**Computed density and mean nearest-neighbour distance for a set of crystals that contain tungsten**

The following values of density and mean nearest-neighbour distance for 19 crystals that contain tungsten are calculated, not measured. The calculations used vdW-DF-cx as implemented in SIESTA. The mean atomic mass is not a calculated result but follows directly from the formula.

| crystal | structure | density (g/cm³) | mean atomic mass (u) | mean nearest-neighbour distance (Å) |
|---|---|---|---|---|
| WS3 | P6/mmm | 4.219 | 70 | 2.34 |
| WSiO5 | I4mm | 4.624 | 42 | 1.73 |
| WMoO6 | P4mm | 5.535 | 47 | 1.83 |
| WMo3S8 | Cm | 5.760 | 61 | 2.41 |
| WSnS4 | Cm | 5.838 | 72 | 2.45 |
| TiWSe2S2 | P3m1 | 6.505 | 76 | 2.46 |
| WMoSe6 | Amm2 | 6.535 | 94 | 2.40 |
| NbWSeS3 | Pmm2 | 6.548 | 75 | 2.45 |
| Ti2W2Se5S3 | P3m1 | 6.591 | 80 | 2.50 |
| W3MoS8 | Pm | 7.028 | 75 | 2.42 |
| NbWSi4 | Amm2 | 7.497 | 65 | 2.63 |
| RbW2O6 | Fm-3m | 7.696 | 61 | 2.04 |
| NbWTe3S | P3m1 | 8.041 | 115 | 2.68 |
| WMoAs2P2 | Cm | 8.482 | 82 | 2.38 |
| WSe2 | R3m | 9.251 | 114 | 2.56 |
| WTeSe | P-3m1 | 9.460 | 130 | 2.63 |
| Ta2Co9W | R3m | 12.930 | 90 | 2.46 |
| WMo | Cmme | 14.790 | 140 | 2.73 |
| AgW | CsCl type | 14.912 | 146 | 2.76 |

The largest mean nearest-neighbour distance here belongs to AgW (2.76 Å), and the smallest to WSiO5 (1.73 Å). The mean nearest-neighbour distance and the mean atomic mass tend to go up and down together across the table. The tendency does not hold for WMoSe6 and NbWSi4. Although WMoSe6 has a higher mean atomic mass (94 u, against 65 u for NbWSi4), its mean nearest-neighbour distance of 2.40 Å is smaller than the 2.63 Å of NbWSi4.